Given below: mean nearest-neighbour distance, minimum direct gap and formation energy of 11 crystals that contain barium. All values were calculated with PBEsol, using Quantum ESPRESSO 7.5.

| crystal | structure | mean nearest-neighbour distance (Å) | minimum direct gap (eV) | formation energy (eV/atom) |
|---|---|---|---|---|
| BaCO3 | C2/m | 1.5683 | 4.32 | -2.332 |
| BaSrHf2O6 | Fm-3m | 2.2385 | 3.71 | -3.460 |
| BaSrZr2O6 | Cmmm | 2.2123 | 3.33 | -3.356 |
| BaHCl | P4/nmm | 2.8128 | 3.05 | -1.664 |
| BaBiBrO2 | I4mm | 2.5451 | 2.26 | -1.924 |
| BaC2 | I4/mmm | 1.8294 | 2.12 | 0.159 |
| Ba3Zr2TiO9 | P4/mmm | 2.1995 | 2.04 | -3.325 |
| BaTiAl2O6 | I-42m | 1.9804 | 1.81 | -2.793 |
| Ba2SO | P4/mmm | 3.0050 | 1.54 | -2.153 |
| Ba2BeN2 | I4/mmm | 2.0042 | 0.78 | -0.760 |
| Ba2Na2CS | P-6m2 | 2.7999 | 0.42 | -0.124 |

Of all entries, Ba2SO has the largest mean nearest-neighbour distance and BaCO3 the smallest: 3.0050 Å and 1.5683 Å. Sorting by minimum direct gap gives no clear order in the mean nearest-neighbour distance.